**Calculated values of density of states near the Fermi level and degree of spin polarisation near the Fermi level for crystals that contain rhenium**

Calculations with PBEsol in SIESTA yield the density of states near the Fermi level and degree of spin polarisation near the Fermi level for 9 crystals that contain rhenium. These values make up the table. The mean atomic mass in the table comes from the chemical formula, not from the calculations.

| crystal | structure | mean atomic mass (u) | DOS within 0.2 eV of the Fermi level (states/eV per atom) | degree of spin polarisation (%) |
|---|---|---|---|---|
| Sr2MgReO6 | I4/m | 48 | 0.420 | 55 |
| Sr2MgReO6 | Fm-3m | 48 | 0.442 | 10 |
| Sr2NiReO6 | I4/m | 52 | 0.532 | 59 |
| Sr2ZnReO6 | Fm-3m | 52 | 0.430 | 69 |
| Sr2ReGeO6 | P-3m1 | 53 | 0.264 | 57 |
| Mn3In2Re3C2 | P4mm | 98 | 0.917 | 5 |
| MnGa2Pt4Re | R-3m | 145 | 0.789 | 7 |
| Ga2NiPt4Re | R-3m | 146 | 0.946 | 2 |
| Ga2CuPt4Re | R-3m | 146 | 0.733 | 1 |

- As a rule, a higher mean atomic mass goes with a lower degree of spin polarisation near the Fermi level, though the rule need not hold for every pair.
- Compare Sr2NiReO6 with Sr2MgReO6 (I4/m). The mean atomic mass is 52 u for Sr2NiReO6 and 48 u for Sr2MgReO6 (I4/m). The degree of spin polarisation near the Fermi level, however, is 59 % for Sr2NiReO6 and 55 % for Sr2MgReO6 (I4/m), so it is higher for Sr2NiReO6.
- The comparison of Sr2ZnReO6 and Sr2MgReO6 (Fm-3m) likewise runs against the tendency. Sr2ZnReO6 has a mean atomic mass of 52 u, which is higher than the 48 u of Sr2MgReO6 (Fm-3m). Its degree of spin polarisation near the Fermi level of 69 % is nevertheless higher than the 10 % of Sr2MgReO6 (Fm-3m).
- At 69 %, the degree of spin polarisation near the Fermi level of Sr2ZnReO6 is the highest in the table. At the other end stands Ga2CuPt4Re, with 1 %.

The calculations leave open whether each of these crystals can be made. Some exist only as proposals on paper.